## Films with (100) faces: surface energy relative to the bulk and H2 and band gap

Here we consider 9 films with (100) faces and report their surface energy relative to the bulk and H2 and band gap, which were calculated at the PBE level with VASP.

<table>
<tr><th>crystal</th><th>crystal structure</th><th>film</th><th>surface energy against bulk and H2 (J/m²)</th><th>band gap (eV)</th></tr>
<tr><td>Ge3Sn(100)</td><td>Pmn2_1</td><td>6.3 Å, H-capped</td><td>0.34</td><td>1.7</td></tr>
<tr><td>Si3Ge(100)</td><td>P2/m</td><td>6.4 Å, H-capped</td><td>0.17</td><td>1.3</td></tr>
<tr><td>Ge4Sn(100)</td><td>C2/m</td><td>6.1 Å, H-capped</td><td>0.37</td><td>1.1</td></tr>
<tr><td>Si3Ge2Sn(100)</td><td>Imm2</td><td>8.1 Å, H-capped</td><td>0.20</td><td>0.9</td></tr>
<tr><td>Si2Ge3Sn(100)</td><td>I-4m2</td><td>8.2 Å, H-capped</td><td>0.25</td><td>0.9</td></tr>
<tr><td>SiSn(100)</td><td>Pmm2</td><td>10.7 Å, H-capped</td><td>0.20</td><td>0.8</td></tr>
<tr><td>Si3Ge2(100)</td><td>C2/m</td><td>17.1 Å, H-capped</td><td>0.29</td><td>0.8</td></tr>
<tr><td>Si3Sn(100)</td><td>Pmma</td><td>8.0 Å, H-capped</td><td>0.10</td><td>0.7</td></tr>
<tr><td>Ge3Sn2(100)</td><td>C2/m</td><td>18.7 Å, H-capped</td><td>0.42</td><td>0.0</td></tr>
</table>

The surface energy relative to the bulk and H2 ranges from 0.10 J/m² for Si3Sn(100) to 0.42 J/m² for Ge3Sn2(100). Knowing the band gap of a crystal in this set says little about its surface energy relative to the bulk and H2. For the 6 entries that contain silicon, the mean surface energy relative to the bulk and H2 comes to 0.20 J/m². The other entries average 0.38 J/m².